## Crystals of space group Pm-3m that contain chlorine and their density, lattice parameter a and transverse speed of sound

Listed here are 6 crystals of space group Pm-3m that contain chlorine with their density, lattice parameter a and transverse speed of sound. The values come from calculations with PBE, run in Quantum ESPRESSO.

```json
[
  {"crystal": "Li4H3Cl", "density (g/cm³)": 1.191, "a (Å)": 4.52, "transverse speed of sound (km/s)": 4.886},
  {"crystal": "Li4HCl3", "density (g/cm³)": 1.794, "a (Å)": 5.00, "transverse speed of sound (km/s)": 3.503},
  {"crystal": "Na4H3Cl", "density (g/cm³)": 1.519, "a (Å)": 5.22, "transverse speed of sound (km/s)": 3.290},
  {"crystal": "Li4BrCl3", "density (g/cm³)": 2.454, "a (Å)": 5.25, "transverse speed of sound (km/s)": 2.784},
  {"crystal": "Na4HCl3", "density (g/cm³)": 1.891, "a (Å)": 5.59, "transverse speed of sound (km/s)": 2.765},
  {"crystal": "Li4Br3Cl", "density (g/cm³)": 3.143, "a (Å)": 5.43, "transverse speed of sound (km/s)": 2.322}
]
```

The transverse speed of sound ranges from 2.322 km/s for Li4Br3Cl to 4.886 km/s for Li4H3Cl. A larger lattice parameter a goes, on the whole, with a lower transverse speed of sound. Na4HCl3 runs against this tendency: its lattice parameter a of 5.59 Å is larger than that of Li4Br3Cl (5.43 Å), yet its transverse speed of sound, 2.765 km/s, is higher than the 2.322 km/s of Li4Br3Cl. Volumes from PBE are usually slightly larger than measured ones, which makes the densities slightly too low.